Calculated minimum direct gap, effective electron mass and mean nearest-neighbour distance of crystals of space group Imm2

For 8 crystals of space group Imm2, we calculated the minimum direct gap, effective electron mass and mean nearest-neighbour distance with r2SCAN, using VASP, and the results are collected in the table below. The mean atomic mass is included for reference and is obtained from the formula alone, not from the calculations.

```json
[
  {"crystal": "ZrHfSi2O8", "minimum direct gap (eV)": 3.6, "mean atomic mass (u)": 37.8, "electron mass (mₑ)": 1.286, "mean nearest-neighbour distance (Å)": 1.80},
  {"crystal": "Al3P2N", "minimum direct gap (eV)": 0.7, "mean atomic mass (u)": 26.2, "electron mass (mₑ)": 0.357, "mean nearest-neighbour distance (Å)": 2.07},
  {"crystal": "B3SbAsP", "minimum direct gap (eV)": 0.7, "mean atomic mass (u)": 43.3, "electron mass (mₑ)": 0.331, "mean nearest-neighbour distance (Å)": 2.07},
  {"crystal": "Ga5As4P", "minimum direct gap (eV)": 1.2, "mean atomic mass (u)": 67.9, "electron mass (mₑ)": 0.066, "mean nearest-neighbour distance (Å)": 2.42},
  {"crystal": "MgCd2S3", "minimum direct gap (eV)": 2.2, "mean atomic mass (u)": 57.6, "electron mass (mₑ)": 0.210, "mean nearest-neighbour distance (Å)": 2.48},
  {"crystal": "Al2InSbAs2", "minimum direct gap (eV)": 0.9, "mean atomic mass (u)": 73.4, "electron mass (mₑ)": 0.091, "mean nearest-neighbour distance (Å)": 2.54},
  {"crystal": "Zn2CdHg2Te5", "minimum direct gap (eV)": 0.5, "mean atomic mass (u)": 128.2, "electron mass (mₑ)": 0.053, "mean nearest-neighbour distance (Å)": 2.72},
  {"crystal": "Cd3Te2Se", "minimum direct gap (eV)": 1.0, "mean atomic mass (u)": 111.9, "electron mass (mₑ)": 0.089, "mean nearest-neighbour distance (Å)": 2.72}
]
```

The mean atomic mass and the effective electron mass largely run against each other, so a higher mean atomic mass mostly comes with a smaller effective electron mass. An exception is ZrHfSi2O8: its mean atomic mass is higher than that of Al3P2N (37.8 u against 26.2 u), yet its effective electron mass is larger (1.286 mₑ against 0.357 mₑ). The effective electron mass ranges from 0.053 mₑ for Zn2CdHg2Te5 up to 1.286 mₑ for ZrHfSi2O8.

These results do not indicate whether each crystal can be made in practice, and some of the structures exist only on paper.